For 14 crystals that contain indium I computed the density, volume per atom and band gap with HSE06. The calculations were carried out in VASP, and the table summarizes the results. Unlike the other columns, the mean atomic mass is not a result of the calculations but is fixed by the formula.

```
crystal     structure  density (g/cm³)  volume per atom (Å³)  mean atomic mass (u)  band gap (eV)
Al3InP4          Amm2              3.1                 21.66                 39.96            2.1
InAlN2         Pna2_1              5.6                 12.65                 42.45            2.8
InAsO3            R3m              5.0                 15.65                 47.55            4.2
AlGa2InP4        Amm2              3.9                 21.66                 50.64            1.9
Zn2InCuS4       I-42m              4.4                 20.70                 54.67            2.1
Al2In3P5        I-4m2              3.9                 23.43                 55.33            2.1
ScInS2            R3m              4.1                 22.76                 55.97            0.9
Al3InAs4         Pmm2              4.3                 24.09                 61.93            2.0
ScInAg2S4        P2/m              4.4                 23.79                 62.97            2.0
ZnIn2SnP4        Amm2              4.6                 24.21                 67.20            0.7
GaInAsP         I-4m2              5.0                 24.31                 72.61            1.0
GaInSb2          P3m1              5.6                 31.90                107.02            0.0
In2BiP          P-4m2              6.2                 31.49                117.40            0.0
In4GeBi2Te      I-42m              6.3                 35.66                134.68            0.0
```

In this set, the volume per atom is largest for In4GeBi2Te and smallest for InAlN2, at 35.66 Å³ and 12.65 Å³ respectively. I observe a general tendency for the mean atomic mass to be higher in crystals whose volume per atom is larger, with some exceptions. An exception is Al3InP4: its volume per atom of 21.66 Å³ is larger than that of InAsO3 (15.65 Å³), but its mean atomic mass is lower, 39.96 u compared with 47.55 u.